For 9 films with (001) faces, the table lists surface energy and mean nearest-neighbour distance. These are calculated values, obtained with MACE-MPA-0 in MACE 0.3.16.

| crystal | crystal structure | film | surface energy (J/m²) | mean nearest-neighbour distance (Å) |
|---|---|---|---|---|
| Fe2Co3(001) | I4/mmm | 7.1 Å | 2.50 | 2.397 |
| ZrC(001) | rock salt | 7.0 Å | 2.12 | 2.327 |
| GeSnO4(001) | P-42_1m | 12.2 Å | 2.09 | 1.948 |
| TiSi2(001) | Cmcm | 8.9 Å | 1.90 | 2.468 |
| Ta3N5(001) | Cmcm | 5.1 Å | 1.82 | 1.926 |
| HfN(001) | rock salt | 11.2 Å | 1.38 | 2.210 |
| CoSb2(001) | P2_1/c | 5.8 Å | 0.77 | 2.485 |
| FeAgAs(001) | P4/nmm | 12.2 Å | 0.55 | 2.475 |
| Ta2O5(001) | C2/m | 6.9 Å | 0.42 | 1.920 |

Comparing mean nearest-neighbour distance with surface energy across these crystals, I find no recognisable pattern. Fe2Co3(001) has the highest surface energy in the table, at 2.50 J/m², and Ta2O5(001) the lowest, at 0.42 J/m².